### Crystals that contain silicon compared by density, maximum zone-centre phonon frequency without LO shift, minimum optical phonon frequency and formation energy

Each row of the table is one of 9 crystals that contain silicon, and the columns give the density, maximum zone-centre phonon frequency without LO shift, minimum optical phonon frequency and formation energy. These values were obtained by calculation with PBE in VASP 6.6.1.

```
crystal	structure	density (g/cm³)	max. phonon at Γ, no LO shift (cm⁻¹)	min. optical phonon at Γ (cm⁻¹)	formation energy (eV/atom)
SiO2	P4_12_12	2.165	1173.05	38.95	-2.81
TiSiO4	P2	2.325	1118.09	29.68	-2.91
ScNbSi2O8	I-4m2	4.184	1004.54	139.10	-2.89
HgSiPN	P3m1	6.401	914.47	63.16	0.16
Si2GeSnO8	Cmmm	5.446	835.27	153.15	-2.02
NbSiC2	P6_3mc	4.842	687.91	71.08	0.10
Li2CdSiSe4	I-4	3.913	394.17	56.73	-0.83
SiGe5	P3m1	4.672	378.72	53.71	0.01
NiRuSi	half-Heusler	7.445	282.20	209.18	0.05
```

Scanning the formation energy column, you will find the largest value for HgSiPN, at 0.16 eV/atom, and the smallest for TiSiO4, at -2.91 eV/atom. As a rough rule, crystals with a higher formation energy also tend to have a higher density. Not every pair follows this rule. SiGe5 has a higher formation energy than Si2GeSnO8 (0.01 eV/atom against -2.02 eV/atom), yet its density is lower: 4.672 g/cm³ against 5.446 g/cm³. Splitting the table helps here. Crystals that contain oxygen, 4 in all, average -2.66 eV/atom in formation energy, and the rest average -0.10 eV/atom. With PBE, calculated volumes are usually a little too large, and the densities are therefore slightly too low.